We calculate the mean nearest-neighbour distance, shear modulus, longitudinal speed of sound and transverse speed of sound of 10 crystals of space group P2_1/c with PET-OMAD-S, using UPET, and collect the results in the table below.

```
crystal,mean nearest-neighbour distance (Å),shear modulus (GPa),longitudinal speed of sound (km/s),transverse speed of sound (km/s)
Ag2Te,2.829,16,3.18,1.4
LiScTe4,2.821,17,3.14,1.7
PdSeS,2.275,20,3.27,1.8
WSe3,2.450,25,3.39,1.8
Ca2ZrSnS6,2.582,30,5.36,2.9
ZrS2,2.534,36,4.99,2.9
HfS2,2.523,43,4.26,2.5
Pd2SiGe,2.454,51,4.99,2.4
ZrSnO4,2.068,92,7.16,3.7
RuP4,2.216,97,7.52,4.4
```

Of all crystals in the table, Ag2Te has the largest mean nearest-neighbour distance (2.829 Å) and ZrSnO4 the smallest (2.068 Å). The table shows a tendency for shear modulus to fall where mean nearest-neighbour distance rises. One departure is seen for ZrS2, whose mean nearest-neighbour distance of 2.534 Å is larger than the 2.275 Å of PdSeS, while its shear modulus of 36 GPa is higher than the 20 GPa of PdSeS.